Summary: elastic constant C44 and volume per atom of crystals that contain nitrogen

For 9 crystals that contain nitrogen I computed the elastic constant C44 and volume per atom with PBEsol in the unnamed code. The table gives the results.

```
crystal	structure	C44 (GPa)	volume per atom (Å³)
GdYN2	P-6m2	91.81	17.1
InN	wurtzite	47.88	15.5
Ta2NbN3	P-62c	196.67	11.2
LaN	wurtzite	36.78	21.3
ZnGa2SnN4	I-42m	121.44	12.3
ZrHf2TiC2N2	P4/mmm	177.82	11.5
AcN	wurtzite	27.19	24.2
GaInAsN	R3m	31.14	18.8
AlGa2As2N	P3m1	38.35	18.6
```

Of all entries, Ta2NbN3 shows the highest elastic constant C44, at 196.67 GPa, while the lowest elastic constant C44 belongs to AcN, at 27.19 GPa. Broadly, the elastic constant C44 falls as the volume per atom rises across the table, though not in every case. This does not hold for GdYN2 and InN. With 17.1 Å³ against 15.5 Å³, GdYN2 has the larger volume per atom, yet its elastic constant C44 is higher: 91.81 GPa against 47.88 GPa.

Some of these crystals exist only on paper, and calculations like these do not tell whether all of them can be made.